Calculated band gaps for 14 crystals that contain sodium (MS2, VASP). Before these runs the structures were relaxed with a different method, PBE. The column of mean atomic mass was worked out from the formulae, not calculated.

```
crystal	structure	mean atomic mass (u)	band gap (eV)
Na4Br3Cl	Pm-3m	45.89	4.97
NaLaSO	P4/nmm	52.49	3.59
Na2TaNbO6	R3	41.58	2.88
NaAgIBr	R3m	84.42	2.35
CsNaGeAs2	Ima2	75.67	1.12
KNaGeAs2	Ima2	56.91	1.01
NaBiTe2	P3m1	121.79	1.00
NaScTeS	R3m	56.90	0.88
Na2Mn2AsP	P4mm	43.63	0.49
Na2Ti2Sb2O	I4/mmm	57.32	0.00
NaIn	R-3m	68.91	0.00
NaCu3Ru2S6	C2/m	50.68	0.00
Na2IrO3	C2/m	47.70	0.00
NaIn	Fd-3m	68.91	0.00
```

The band gap hardly differs between KNaGeAs2 (1.01 eV) and NaBiTe2 (1.00 eV), yet the mean atomic mass does: 56.91 u against 121.79 u. Between the band gap and the mean atomic mass there is no clear connection in this set. These calculations do not show whether all of these crystals can be made. Some exist only on paper.